The table lists 11 indium vacancies with their maximum shift of a host atom and defect formation energy. All values were calculated with SevenNet-0 in SevenNet 0.13.0.

```
crystal     crystal structure                                                                             defect  max. shift of a host atom (Å)  defect formation energy (eV)
AlIn2Cu3O6               C2/m                                                       In vacancy, cell of 35 atoms                          0.311                         4.385
InSb              zinc blende                                                       In vacancy, cell of 31 atoms                          0.335                         1.178
AlGaIn2S6                  R3                                         In vacancy (site 2 of 2), cell of 29 atoms                          0.708                         3.201
Sc3InN4                  R-3m                                                       In vacancy, cell of 31 atoms                          0.125                         2.657
Sc3GaIn3N7                R3m                                         In vacancy (site 1 of 3), cell of 41 atoms                          0.463                         1.240
In2Ni            antifluorite                                                       In vacancy, cell of 23 atoms                          0.141                         1.137
Al3In                  I4/mmm                                                       In vacancy, cell of 35 atoms                          0.170                        -0.200
ScIn3N4                P4/mmm  In vacancy (site 2 of 2), −3% biaxial strain in the (001) plane, cell of 31 atoms                          0.161                         0.922
Al5In2P7                  R3m                                         In vacancy (site 1 of 2), cell of 41 atoms                          0.442                         2.252
GaIn3As4                   Cm                                         In vacancy (site 3 of 3), cell of 31 atoms                          0.391                         1.763
In4Au                  I4/mmm                                        In vacancy (12-fold site), cell of 24 atoms                          0.561                         0.084
```

These data show no clear dependence of the defect formation energy on the maximum shift of a host atom. The largest maximum shift of a host atom in the table belongs to the In vacancy in AlGaIn2S6, at 0.708 Å. The smallest belongs to the In vacancy in Sc3InN4, at 0.125 Å.